### Calculated formation energy, static permittivity and refractive index of crystals that contain oxygen

Here we look at 8 crystals that contain oxygen. For each one, r2SCAN calculations in the unnamed code gave the formation energy, static permittivity and refractive index shown in the table.

| crystal | formation energy (eV/atom) | static relative permittivity | long-wavelength refractive index |
|---|---|---|---|
| LaNbO4 (I4_1/a) | -3.4261 | 16.78 | 2.08 |
| HfSn3O8 (P2) | -2.3240 | 13.64 | 2.05 |
| TaGaO4 (C2/m) | -2.6754 | 13.18 | 1.99 |
| Y2TaNbO8 (C2) | -3.5171 | 19.20 | 2.09 |
| YCuO2 (P6_3/mmc) | -2.6021 | 10.31 | 2.15 |
| Mg2Zn2CdO5 (Imm2) | -2.0042 | 8.03 | 1.98 |
| GeSn3O8 (Immm) | -1.8220 | 12.47 | 2.04 |
| SnSiO4 (I-4) | -2.2078 | 4.72 | 1.57 |

Where the formation energy is higher, the static permittivity is usually lower. One pair that goes against it is GeSn3O8 (formation energy -1.8220 eV/atom, static permittivity 12.47) and SnSiO4 (formation energy -2.2078 eV/atom, static permittivity 4.72). GeSn3O8 has the higher formation energy, yet its static permittivity is higher.